Calculated density of states near the Fermi level and volume per atom for crystals that contain tantalum

This entry records density of states near the Fermi level and volume per atom of 10 crystals that contain tantalum. The values were calculated with revPBE, using GPAW. Mean atomic masses were taken from the formulas and were not a result of the calculations.

```
crystal	structure	DOS within 0.2 eV of the Fermi level (states/eV per atom)	mean atomic mass (u)	volume per atom (Å³)
TiTaCN	P3m1	0.3	63.7	10.640
TiTa2VC2	P3m1	0.7	80.8	13.226
Ta2NbVC2	P3m1	0.4	88.3	13.474
TiTaC	P3m1	1.0	80.3	13.708
TaNbN	P3m1	0.4	96.0	13.780
TaC	zinc blende	0.4	96.5	14.279
TiTaCu2	Heusler	1.2	89.0	15.139
TaW3	Fm-3m	0.4	183.1	16.695
TaMo3	Pm-3n	0.9	117.2	16.836
TaGe	zinc blende	0.9	126.8	25.536
```

On the whole, a larger volume per atom went with a higher mean atomic mass in this table. TiTaC and TiTa2VC2 did not fit the tendency. TiTaC had the larger volume per atom, 13.708 Å³ against 13.226 Å³, and still the lower mean atomic mass, 80.3 u against 80.8 u.